Results for crystals with the rock-salt structure that contain tellurium: elastic constant C12 and lattice parameter a

I ran PBEsol calculations in the unnamed plane-wave code for 7 crystals with the rock-salt structure that contain tellurium, and the table gives the resulting elastic constant C12 and lattice parameter a.

| crystal | C12 (GPa) | a (Å) |
|---|---|---|
| PbTe | 4.36 | 6.4430 |
| LaTe | 12.74 | 6.3913 |
| SnTe | 2.02 | 6.2887 |
| ThTe | 15.77 | 6.2386 |
| CdTe | 34.26 | 5.9984 |
| MgTe | 25.09 | 5.9056 |
| ZnTe | 41.62 | 5.6573 |

The lowest elastic constant C12 belonged to SnTe (2.02 GPa) and the highest elastic constant C12 to ZnTe (41.62 GPa). Crystals with a higher elastic constant C12 mostly had a smaller lattice parameter a. This did not hold for PbTe compared with SnTe. With a higher elastic constant C12 of 4.36 GPa against 2.02 GPa, PbTe still had a larger lattice parameter a, 6.4430 Å against 6.2887 Å.